**Distance to the site's neighbours, change in volume per atom and maximum gap near the Fermi level of point defects in crystals that contain barium**

Calculated values of the distance to the site's neighbours, change in volume per atom and maximum gap near the Fermi level for 6 point defects in crystals that contain barium are summarized below. The calculations used PBEsol as implemented in Quantum ESPRESSO.

```
crystal,crystal structure,defect,mean distance to neighbours (Å),change in volume (%),max. gap near the Fermi level (eV)
BaI2,P-62m,5.56% Te,3.8982,-0.2,1.69
BaTiO3,P4mm,"Rb-doped, cell of 40 atoms",2.8762,1.0,1.97
Ba3Sr3P4O16,C2/m,"Cl-doped, cell of 26 atoms",2.8060,13.5,1.80
Ba2ZrSnO6,P4/mmm,"La-doped, cell of 40 atoms",2.2575,3.7,3.34
BaSrZr2O6,Imm2,16.7% Cl,2.6073,10.6,3.05
Ba4Nb2O9,P6_3/m,"Pb-doped, cell of 30 atoms",2.4706,-2.6,3.02
```

Crystals with a larger distance to the site's neighbours tend to have a smaller maximum gap near the Fermi level, although the trend is not strict. An example that departs from the trend is Rb-doped BaTiO3. Its distance to the site's neighbours of 2.8762 Å lies above the 2.8060 Å of Cl-doped Ba3Sr3P4O16, yet its maximum gap near the Fermi level is larger: 1.97 eV against 1.80 eV. The values of the maximum gap near the Fermi level span a range between BaI2 with 5.56% Te, at 1.69 eV, and La-doped Ba2ZrSnO6, at 3.34 eV.